**Calculated maximum atomic spin moment and maximum gap near the Fermi level for point defects in crystals that contain cadmium**

Using VASP 6.6.1 and LAK, I worked out the maximum atomic spin moment and maximum gap near the Fermi level of 6 point defects in crystals that contain cadmium. The results are gathered in the table. The atomic positions and cells had been relaxed with PBE before I ran these calculations.

\begin{tabular}{lrrrr}
\hline
crystal & crystal structure & defect & max. spin moment of an atom (μB) & max. gap near the Fermi level (eV) \\
\hline
CsCdF3 & cubic perovskite & Cd vacancy, cell of 34 atoms & 0.1 & 4.52 \\
Mg5CdO6 & C2/m & Mg vacancy (site 2 of 3), cell of 35 atoms & 0.2 & 3.66 \\
Mg2Zn3CdO6 & P3m1 & N-doped, cell of 36 atoms & 0.5 & 0.96 \\
CdF2 & – & Cd vacancy, sheet, cell of 35 atoms & 0.2 & 4.52 \\
CdPtF6 & R-3 & Ga-doped, cell of 32 atoms & 0.8 & 1.32 \\
AlInCdO4 & R3m & Ag-doped, cell of 28 atoms & 0.3 & 0.98 \\
\hline
\end{tabular}

If I separate the 3 crystals that contain oxygen from the others, their mean maximum gap near the Fermi level comes to 1.87 eV, compared with 3.45 eV. The maximum atomic spin moment and the maximum gap near the Fermi level largely move against each other: the larger the one, the smaller the other, as a rule. Ga-doped CdPtF6 and N-doped Mg2Zn3CdO6 break the pattern. With 0.8 μB, Ga-doped CdPtF6 has the larger maximum atomic spin moment (against 0.5 μB for N-doped Mg2Zn3CdO6), while its maximum gap near the Fermi level of 1.32 eV is larger than the 0.96 eV of N-doped Mg2Zn3CdO6.